The table lists Debye temperature and mean nearest-neighbour distance for 7 crystals that contain tin, calculated with PET-MAD-S 1.6 in UPET 0.3.1.

| crystal | elastic Debye temperature (K) | mean nearest-neighbour distance (Å) |
|---|---|---|
| CdSn2As2 (R-3m) | 173.60 | 2.7900 |
| Al2CdSnSb4 (Cm) | 216.90 | 2.7041 |
| CdSn3S4 (R-3m) | 243.98 | 2.8485 |
| Si5Sn (R32) | 249.78 | 2.6027 |
| ZnSnAs2 (I-42d) | 275.35 | 2.5041 |
| Nb5VSn2 (P-4m2) | 314.43 | 2.6949 |
| HfSiGe3SnN8 (Pm) | 403.03 | 1.8468 |

Of all entries, CdSn3S4 has the largest mean nearest-neighbour distance and HfSiGe3SnN8 the smallest mean nearest-neighbour distance, at 2.8485 Å and 1.8468 Å. On the whole, the mean nearest-neighbour distance is smaller where the Debye temperature is higher. Compared with CdSn2As2, CdSn3S4 has the higher Debye temperature (243.98 K against 173.60 K), yet its mean nearest-neighbour distance of 2.8485 Å is larger than the 2.7900 Å of CdSn2As2.